This table holds calculated density of states near the Fermi level and Fermi velocity for 10 crystals that contain indium, obtained with LDA (VWN) in FLEUR. The structures had been relaxed beforehand with PBEsol.

| crystal | DOS within 0.2 eV of the Fermi level (states/eV per atom) | mean Fermi velocity (×10⁵ m/s) |
|---|---|---|
| MnInPd2 (Heusler) | 0.49 | 6.747 |
| InCd (P4/nmm) | 0.40 | 10.646 |
| YbInAu2 (Heusler) | 1.16 | 3.406 |
| HfIn (CsCl type) | 1.30 | 3.717 |
| TiInCu2 (Heusler) | 0.48 | 4.429 |
| InPd3 (I4/mmm) | 0.43 | 6.156 |
| ScInPd2 (Heusler) | 0.49 | 6.426 |
| InCuTe2 (R-3m) | 0.60 | 6.677 |
| LiIn2Pt (Heusler) | 0.25 | 10.862 |
| LiIn2Pd (Heusler) | 0.26 | 10.443 |

Of all entries, the density of states near the Fermi level was highest for HfIn (1.30 states/eV per atom) and lowest for LiIn2Pt (0.25 states/eV per atom). Crystals with a higher Fermi velocity mostly had a lower density of states near the Fermi level. This did not hold for InCuTe2 and TiInCu2. InCuTe2 had a higher Fermi velocity (6.677 ×10⁵ m/s, against 4.429 ×10⁵ m/s for TiInCu2), and yet its density of states near the Fermi level was higher: 0.60 states/eV per atom against 0.48 states/eV per atom.